The rows hold 11 crystals of two elements. Their band gaps are calculated values, obtained with PBE+D4 in the unnamed plane-wave code. Unlike the other values, mean atomic mass is taken directly from the formula.

```
crystal             band gap (eV)  mean atomic mass (u)
BN (wurtzite)                5.20                  12.4
Mg2C3 (Pnnm)                 1.64                  16.9
SiC (wurtzite)               2.43                  20.0
ZrH2 (I4/mmm)                0.00                  31.1
Ge3N4 (P6_3/m)               2.05                  39.1
ZnO (wurtzite)               0.78                  40.7
ZrO2 (Pca2_1)                3.89                  41.1
SrF2 (fluorite)              6.87                  41.9
InSb (zinc blende)           0.00                 118.3
InI (Cmcm)                   1.22                 120.9
CsI (rock salt)              3.91                 129.9
```

Across these rows, band gap and mean atomic mass vary without a clear pattern.